# Results: effective electron mass and band gap for sheets that contain oxygen

The table below lists the effective electron mass and band gap of 6 sheets that contain oxygen, which I calculated with GLLB-SC in GPAW 26.7.0. I did not relax the structures with the method used for these numbers. They were relaxed with rev-vdW-DF2 first.

```
crystal          form  electron mass (mₑ)  band gap (eV)
PdSeO3   single layer                 3.1            2.2
MgSnO2       3 layers                 0.5            2.4
TiGeO3       2 layers                 8.4            2.5
BiIO     single layer                 0.2            3.1
MoO3     single layer                 0.7            3.2
GeSiO3       2 layers                 1.0            5.3
```

Set side by side, the effective electron masses and band gaps of these crystals show no clear pattern. The effective electron mass ranges from 0.2 mₑ for BiIO to 8.4 mₑ for TiGeO3.